## Minimum direct gaps for crystals of space group R3m that contain sulfur

We calculated the minimum direct gaps of 12 crystals of space group R3m that contain sulfur with mBJ, using VASP 6.6.1. The values are collected below. The crystal structures were relaxed beforehand with PBE. Unlike the other columns, the mean atomic mass needs no calculation and follows from the formula.

```
crystal     mean atomic mass (u)  minimum direct gap (eV)
Mg2Zn3SeS4                  45.2                    3.313
MgCdS2                      50.2                    3.061
Mg2Cd3SeS4                  59.3                    2.955
Zn5Se2S3                    58.1                    2.924
CdZnS2                      60.5                    2.820
LiGaS2                      35.2                    2.797
Zn2Cd3S5                    62.8                    2.728
Zn5Cd2SeS6                  58.8                    2.076
Cd5SeS4                     76.9                    2.065
Sn4SeS7                     64.9                    1.747
Mg2Hg3SeS4                  85.8                    1.346
Cd4Te2SeS                  102.0                    1.235
```

The minimum direct gap is largest for Mg2Zn3SeS4 and smallest for Cd4Te2SeS, with values of 3.313 eV and 1.235 eV. The minimum direct gap mostly runs against the mean atomic mass. A crystal whose mean atomic mass is higher usually has a smaller minimum direct gap. Mg2Cd3SeS4 and LiGaS2 break the pattern. Mg2Cd3SeS4 has the higher mean atomic mass, 59.3 u to 35.2 u, but its minimum direct gap is larger, 2.955 eV to 2.797 eV. A further case is CdZnS2 against Zn5Cd2SeS6: mean atomic mass of 60.5 u for CdZnS2 and 58.8 u for Zn5Cd2SeS6, so CdZnS2 has the higher mean atomic mass, whereas the minimum direct gap of CdZnS2 is larger (2.820 eV against 2.076 eV). Down the group, the minimum direct gap drops steadily (Mg2Zn3SeS4 3.313 eV, Mg2Cd3SeS4 2.955 eV, Mg2Hg3SeS4 1.346 eV). Averaged over the 8 crystals that contain selenium, the minimum direct gap is 2.208 eV. For the rest it is 2.852 eV. The mean atomic mass hardly separates Zn5Se2S3 (58.1 u) from Zn5Cd2SeS6 (58.8 u). The minimum direct gap does, at 2.924 eV against 2.076 eV.